The transverse speed of sound and shear modulus below were calculated for 14 crystals that contain gallium with MACE-MPA-0, using MACE 0.3.16.

\begin{tabular}{lrr}
\hline
crystal & transverse speed of sound (km/s) & shear modulus (GPa) \\
\hline
Al2GaIn3Sb6 (P-4m2) & 2.01 & 20.5 \\
AlGa (Aem2) & 1.98 & 15.8 \\
Mg6Al3GaO12 (Cm) & 3.65 & 44.2 \\
GaInBiP (P3m1) & 1.36 & 10.8 \\
GaInTeS (Pm) & 1.49 & 10.3 \\
Mn3GaCo4 (I4/mmm) & 3.52 & 100.8 \\
GaBiSb2Se6 (P1) & 1.07 & 5.7 \\
AlGa4As5 (Cm) & 2.65 & 33.8 \\
Ga4CO4 (Cmc2\_1) & 2.94 & 40.4 \\
Li2GaInO4 (P2/m) & 3.33 & 58.9 \\
Al3GaSbAs3 (Pmm2) & 2.69 & 30.0 \\
ScGaCu2O4 (P-31m) & 3.03 & 47.2 \\
AlGaBSb3 (C222\_1) & 2.22 & 25.1 \\
GaAs (rock salt) & 2.36 & 35.4 \\
\hline
\end{tabular}

Mg6Al3GaO12 has the highest transverse speed of sound in the table, 3.65 km/s, and GaBiSb2Se6 the lowest transverse speed of sound, 1.07 km/s. Shear modulus and transverse speed of sound mostly rise together: a higher shear modulus usually means a higher transverse speed of sound. Li2GaInO4 and Mg6Al3GaO12 are an exception. With 58.9 GPa against 44.2 GPa, Li2GaInO4 has the higher shear modulus, yet its transverse speed of sound of 3.33 km/s is lower than the 3.65 km/s of Mg6Al3GaO12. Mean transverse speed of sound: 3.24 km/s for the 4 crystals that contain oxygen, 2.13 km/s for the others.